**Oxygen vacancies in crystals that contain oxygen: maximum shift of a host atom and defect formation energy**

The table that follows gathers 9 oxygen vacancies in crystals that contain oxygen together with their maximum shift of a host atom and defect formation energy. The values are not measured but calculated, with PBE as implemented in VASP.

| crystal | crystal structure | defect | max. shift of a host atom (Å) | defect formation energy (eV) |
|---|---|---|---|---|
| GeSnO4 | Cmmm | O vacancy (next to 2 Ge and 1 Sn), cell of 23 atoms | 0.770 | 3.5 |
| Y2TaNbO8 | C2 | O vacancy (site 3 of 4), cell of 23 atoms | 0.256 | 6.2 |
| TiTaGaO6 | P4_2nm | O vacancy (site 2 of 3), cell of 35 atoms | 0.764 | 4.7 |
| Ba2ZnHgO4 | P4/mmm | O vacancy (5-fold site), +2% biaxial strain in the (001) plane, cell of 31 atoms | 0.356 | 1.7 |
| MgV2O6 | C2/m | O vacancy (3-fold site), cell of 26 atoms | 0.278 | 4.3 |
| Sr2TiNbO6 | I4/m | O vacancy (6-fold site), cell of 29 atoms | 0.061 | 6.1 |
| Zr3GeO8 | I-42m | O vacancy (3-fold site), cell of 23 atoms | 0.171 | 5.9 |
| TaNbO5 | P2_1/m | O vacancy (site 3 of 4), cell of 27 atoms | 0.440 | 5.6 |
| Y2O3 | R-3c | O vacancy, cell of 29 atoms | 0.093 | 6.6 |

Looking down the table, I see that the crystals with a higher defect formation energy mostly show a smaller maximum shift of a host atom. I note an exception in the O vacancy in TiTaGaO6 and the O vacancy in Ba2ZnHgO4. Although the O vacancy in TiTaGaO6 has a higher defect formation energy (4.7 eV) than the O vacancy in Ba2ZnHgO4 (1.7 eV), its maximum shift of a host atom of 0.764 Å is larger than the 0.356 Å found for the O vacancy in Ba2ZnHgO4. I find another exception in the O vacancy in TaNbO5 and the O vacancy in MgV2O6. With a defect formation energy of 5.6 eV, the O vacancy in TaNbO5 exceeds the O vacancy in MgV2O6 (4.3 eV), but the maximum shift of a host atom of the O vacancy in TaNbO5, 0.440 Å, is larger than the 0.278 Å found for the O vacancy in MgV2O6. The highest defect formation energy in the table belongs to the O vacancy in Y2O3 and the lowest to the O vacancy in Ba2ZnHgO4. I have separated the 3 crystals that contain niobium from the rest. Their mean defect formation energy is 6.0 eV, against 4.5 eV for the others. Each defect is taken as neutral, and atoms are exchanged with the pure elements when computing its energy.